### Outward shift of the neighbours, defect formation energy and maximum shift of a host atom for a set of point defects in crystals that contain germanium

The table lists outward shift of the neighbours, defect formation energy and maximum shift of a host atom for 10 point defects in crystals that contain germanium. All values were obtained from MACE-MPA-0 calculations in MACE.

```
crystal,crystal structure,defect,mean outward shift of neighbours (Å),defect formation energy (eV),max. shift of a host atom (Å)
SiGe3O8,Cmmm,"Si-on-Ge antisite (site 1 of 2), cell of 24 atoms",-0.07,-2.8,0.097
Ge2TeS,Cm,"Ge vacancy (6-fold site), cell of 35 atoms",0.17,-0.2,0.559
Si2Ge5,C2/m,"Ge-on-Si antisite (next to 4 Ge), cell of 28 atoms",0.05,0.0,0.056
Ti2Si3Ge,C222,"Ge-on-Si antisite (next to 3 Ge, 6 Si and 5 Ti), cell of 24 atoms",0.01,0.3,0.059
MnAlGe,P4/nmm,"Mn-on-Al antisite, cell of 24 atoms",-0.03,0.8,0.077
Si2GeN4,Cc,"Ge-on-Si antisite (site 1 of 2), cell of 28 atoms",0.09,2.3,0.098
HfSi2GeO8,Pmm2,"Ge-on-Si antisite (site 2 of 4), cell of 24 atoms",0.07,3.1,0.100
Ge2SiN4,P2_1/m,"N vacancy (site 3 of 4), cell of 27 atoms",-0.11,3.5,0.342
ZrTi2GeO8,Cm,"O vacancy (site 3 of 8), cell of 35 atoms",-0.06,4.9,0.160
MgGeO3,R-3,"O vacancy, cell of 39 atoms",0.07,5.2,0.235
```

We see no systematic dependence of outward shift of the neighbours on maximum shift of a host atom here. For the Si-on-Ge antisite in SiGe3O8 and the Ge-on-Si antisite in Si2GeN4, the maximum shifts of a host atom almost coincide at 0.097 Å and 0.098 Å, while the outward shifts of the neighbours are -0.07 Å and 0.09 Å. The defects considered are neutral. Their energies are given for atoms exchanged with the pure elements.